## Crystals of four elements: calculated density, formation energy and volume per atom

Listed below are 11 crystals of four elements together with their density, formation energy and volume per atom. These values were obtained from calculations with PBEsol performed in the unnamed plane-wave code. The mean atomic mass required no calculation of the crystal and was obtained from the formula alone.

```json
[
  {"crystal": "KNa2SbS4", "structure": "I-42m", "density (g/cm³)": 2.86, "mean atomic mass (u)": 41.88, "formation energy (eV/atom)": -0.826, "volume per atom (Å³)": 24.328},
  {"crystal": "CdHgC2N4", "structure": "P-3m1", "density (g/cm³)": 6.07, "mean atomic mass (u)": 49.13, "formation energy (eV/atom)": 0.277, "volume per atom (Å³)": 13.431},
  {"crystal": "Sr2MgReS6", "structure": "I4/m", "density (g/cm³)": 4.58, "mean atomic mass (u)": 57.81, "formation energy (eV/atom)": -1.122, "volume per atom (Å³)": 20.951},
  {"crystal": "NbCrWN3", "structure": "R32", "density (g/cm³)": 10.62, "mean atomic mass (u)": 61.79, "formation energy (eV/atom)": -0.770, "volume per atom (Å³)": 9.665},
  {"crystal": "ZrHfNb2N4", "structure": "Cmmm", "density (g/cm³)": 9.61, "mean atomic mass (u)": 63.94, "formation energy (eV/atom)": -1.531, "volume per atom (Å³)": 11.044},
  {"crystal": "ZrHf2MoN4", "structure": "P3m1", "density (g/cm³)": 10.93, "mean atomic mass (u)": 75.02, "formation energy (eV/atom)": -1.229, "volume per atom (Å³)": 11.398},
  {"crystal": "TaWMoC3", "structure": "P3m1", "density (g/cm³)": 13.16, "mean atomic mass (u)": 82.80, "formation energy (eV/atom)": -0.146, "volume per atom (Å³)": 10.448},
  {"crystal": "CaZn5CdPd5", "structure": "P3m1", "density (g/cm³)": 8.25, "mean atomic mass (u)": 84.29, "formation energy (eV/atom)": -0.324, "volume per atom (Å³)": 16.964},
  {"crystal": "SiSnPbC", "structure": "Cm", "density (g/cm³)": 7.33, "mean atomic mass (u)": 91.50, "formation energy (eV/atom)": 0.426, "volume per atom (Å³)": 20.737},
  {"crystal": "Cs2InAgBr6", "structure": "Fm-3m", "density (g/cm³)": 4.95, "mean atomic mass (u)": 96.79, "formation energy (eV/atom)": -1.292, "volume per atom (Å³)": 32.492},
  {"crystal": "Zn2CdHg3Te6", "structure": "P1", "density (g/cm³)": 6.96, "mean atomic mass (u)": 134.21, "formation energy (eV/atom)": -0.264, "volume per atom (Å³)": 32.032}
]
```

Crystals with a higher density generally had a smaller volume per atom. An exception to this tendency was SiSnPbC: its density was higher than that of CdHgC2N4 (7.33 g/cm³ against 6.07 g/cm³), yet its volume per atom was larger (20.737 Å³ against 13.431 Å³). Because the mean atomic mass of SiSnPbC (91.50 u) exceeded that of CdHgC2N4 (49.13 u), SiSnPbC had the higher density in spite of its larger volume per atom. Separating the 4 crystals that contain nitrogen from the others gave a mean volume per atom of 11.384 Å³ for the former and 22.565 Å³ for the latter.

The calculations gave no indication of whether every crystal considered could be synthesized. Some were known only as hypothetical structures.